Collected here are the density, minimum direct gap and elastic constant C33 of 8 crystals that contain sulfur. None of the values is taken from experiment, since each was obtained in a PBEsol calculation with VASP.

```
crystal    structure  density (g/cm³)  minimum direct gap (eV)  C33 (GPa)
MgGeSnS3        P3m1             4.26                      0.3      110.8
Ga3CuP2S2      P-4m2             4.31                      0.7      122.4
SrAg2S2        P-3m1             5.73                      0.7      102.7
Ag3SCl            R3             6.35                      0.8       69.6
Al2CS          P-4m2             2.68                      1.3      188.5
ZnIn2S4          I-4             4.29                      1.5       54.2
Al2CS          I-42d             2.68                      1.6      169.6
LaCuS2          R-3m             3.86                      2.4      120.1
```

At the upper end of the elastic constant C33 values stands Al2CS (P-4m2) with 188.5 GPa, and at the lower end stands ZnIn2S4 with 54.2 GPa. A general tendency emerges from the data, in that a lower density is usually found in crystals with a higher elastic constant C33. One pair that departs from this trend is Ga3CuP2S2 and MgGeSnS3. Although the elastic constant C33 of Ga3CuP2S2 is higher (122.4 GPa compared with 110.8 GPa), its density of 4.31 g/cm³ is higher than the 4.26 g/cm³ found for MgGeSnS3.